Lattice parameter b and density of states near the Fermi level for crystals of space group Cmmm that contain molybdenum

Below are 9 crystals of space group Cmmm that contain molybdenum with their lattice parameter b and density of states near the Fermi level. All values are calculated: PBE, run in ABINIT 10.8.3.

| crystal | b (Å) | DOS within 0.2 eV of the Fermi level (states/eV per atom) |
|---|---|---|
| TaMo | 4.6700 | 0.7 |
| NbMo | 4.6018 | 0.6 |
| TaMo3 | 4.5594 | 0.5 |
| NbMo3 | 4.5322 | 0.5 |
| TiMo3 | 4.5307 | 0.9 |
| W5Mo | 4.5008 | 0.5 |
| WMo | 4.4859 | 0.5 |
| AgMo3 | 4.4125 | 0.7 |
| AgMo | 4.1363 | 0.7 |

The density of states near the Fermi level does not track the lattice parameter b here, as far as I can see.